# Table of density, minimum direct gap and mean nearest-neighbour distance for crystals that contain arsenic

VASP 6.6.1 was used to calculate density, minimum direct gap and mean nearest-neighbour distance at the LDA level for 8 crystals that contain arsenic, and the table reports the values obtained.

| crystal | structure | density (g/cm³) | minimum direct gap (eV) | mean nearest-neighbour distance (Å) |
|---|---|---|---|---|
| Ga2AsP | Pm | 4.9 | 1.1 | 2.36 |
| Ga3As2P | Imm2 | 5.1 | 0.9 | 2.37 |
| Sb3AsSe3 | R3m | 5.8 | 1.1 | 2.47 |
| NaZnAs | P4/nmm | 4.7 | 0.5 | 2.68 |
| B4SbAs3 | Cm | 5.6 | 1.2 | 2.07 |
| Ba2TaAsO6 | Fm-3m | 7.6 | 2.1 | 2.18 |
| LiZnAs | half-Heusler | 5.0 | 0.8 | 2.52 |
| AlIn3As3P | R3m | 5.1 | 0.3 | 2.52 |

Mean nearest-neighbour distance ranges from 2.07 Å for B4SbAs3 to 2.68 Å for NaZnAs. In general, where the mean nearest-neighbour distance is larger, the minimum direct gap is smaller. The tendency does not hold for Sb3AsSe3 compared with Ga3As2P. Although the mean nearest-neighbour distance of Sb3AsSe3 is larger (2.47 Å against 2.37 Å), its minimum direct gap, 1.1 eV, is larger than the 0.9 eV of Ga3As2P. As usual for LDA, volumes are expected to be slightly smaller, and densities slightly higher, than measured values.